# Exercise: Poisson's ratio and Young's modulus of crystals that contain zinc

This exercise uses calculated data for 11 crystals that contain zinc. The table gives Poisson's ratio and Young's modulus, obtained with PET-OMAD-S+D3(BJ) in UPET. The calculations do not produce the mean atomic mass. That value is fixed by the composition of each crystal.

```
crystal,structure,Poisson's ratio,mean atomic mass (u),Young's modulus (GPa)
ZnSiAsP,P-4,0.2677,49.84,120
Zn2SiGeSb4,I-4,0.2932,89.81,71
Zn4SiGeSn2N8,P1,0.2967,44.48,207
Zn2GeSnN4,Pc,0.2970,47.27,199
Zn3Te2S,P3m1,0.3136,80.57,67
ZnCd2Te3,Imm2,0.3468,112.17,44
ZnCdSe2,P3m1,0.3588,83.93,51
ZnCd2S3,Imm2,0.3647,64.40,56
Zn2Cd2TeS3,P3m1,0.3661,72.42,50
Zn3Cd2HgTe3Se3,P31m,0.3704,103.44,40
Zn2IN,P3m1,0.3867,67.92,40
```

Look at the column for the Poisson's ratio. Its largest entry, 0.3867, is that of Zn2IN. Its smallest entry, 0.2677, is that of ZnSiAsP. Compare any two crystals in the table. In most cases, the one with the higher Poisson's ratio has the lower Young's modulus. An example against the trend is Zn4SiGeSn2N8 compared with ZnSiAsP. With 0.2967 against 0.2677, Zn4SiGeSn2N8 has the higher Poisson's ratio. Its Young's modulus, however, is higher: 207 GPa against 120 GPa. Likewise, Zn2GeSnN4 does not follow the tendency when set beside Zn2SiGeSb4. Its Poisson's ratio of 0.2970 is higher than the 0.2932 of Zn2SiGeSb4. Its Young's modulus of 199 GPa is nevertheless higher than the 71 GPa of Zn2SiGeSb4.

We should keep one limit in mind. The calculations say nothing about whether each crystal can be made. Some are purely theoretical.